Below are 9 crystals of space group P-6m2 with their mean nearest-neighbour distance and formation energy. The values were calculated with SevenNet-0, using SevenNet. Unlike the other columns, the mean atomic mass follows directly from the formula.

| crystal | mean atomic mass (u) | mean nearest-neighbour distance (Å) | formation energy (eV/atom) |
|---|---|---|---|
| NaInPCl | 51.06 | 2.510 | −0.479 |
| HfGeO4 | 52.52 | 1.792 | −2.505 |
| Ni2SeS | 57.10 | 2.383 | −0.258 |
| InCo4P | 63.59 | 2.366 | 0.036 |
| TaVN2 | 64.98 | 2.161 | −0.915 |
| TiCu2Mo | 67.73 | 2.672 | 0.105 |
| Ta3V2N5 | 71.48 | 2.169 | −0.961 |
| TaW2N3 | 98.44 | 2.202 | −0.469 |
| Ta3Cu5 | 107.57 | 2.460 | 0.283 |

In most cases, the crystal with the larger mean nearest-neighbour distance also has the higher formation energy. NaInPCl and InCo4P go against this. The mean nearest-neighbour distance of NaInPCl is larger (2.510 Å against 2.366 Å), but its formation energy is lower (−0.479 eV/atom against 0.036 eV/atom). The mean nearest-neighbour distance ranges from 1.792 Å for HfGeO4 to 2.672 Å for TiCu2Mo.